**Films with (11-20) faces: band gap and ionisation energy**

Listed here are 11 films with (11-20) faces with their band gap and ionisation energy. All values were calculated with PBEsol in SIESTA.

| crystal | crystal structure | film | band gap (eV) | ionisation energy (eV) |
|---|---|---|---|---|
| BaTlSiH(11-20) | P3m1 | 6.8 Å | 0.33 | 3.662 |
| InAlSb2(11-20) | R3m | 8.9 Å | 0.81 | 4.662 |
| Ge3Sn(11-20) | R3m | 8.4 Å, H-capped | 0.85 | 4.364 |
| MgSnSb2(11-20) | R3m | 4.6 Å | 0.90 | 5.030 |
| SnPbSeS(11-20) | R3m | 8.4 Å | 0.91 | 4.448 |
| Si3Ge(11-20) | R3m | 7.8 Å, H-capped | 1.12 | 4.599 |
| GaIn2P3(11-20) | P3m1 | 4.1 Å | 1.83 | 5.364 |
| MgCd2S3(11-20) | P3m1 | 6.1 Å | 2.38 | 5.997 |
| SiC(11-20) | wurtzite | 9.2 Å, H-capped | 2.70 | 5.063 |
| SiGe3(11-20) | P3m1 | 4.0 Å, H-capped | 2.75 | 5.396 |
| Mg2Zn3S5(11-20) | R3m | 3.9 Å | 3.47 | 6.407 |

Where the ionisation energy is higher, the band gap is in most cases larger too. One case against the tendency: InAlSb2(11-20), with a higher ionisation energy than SnPbSeS(11-20) (4.662 eV against 4.448 eV), has a band gap of 0.81 eV, which is smaller than the 0.91 eV of SnPbSeS(11-20).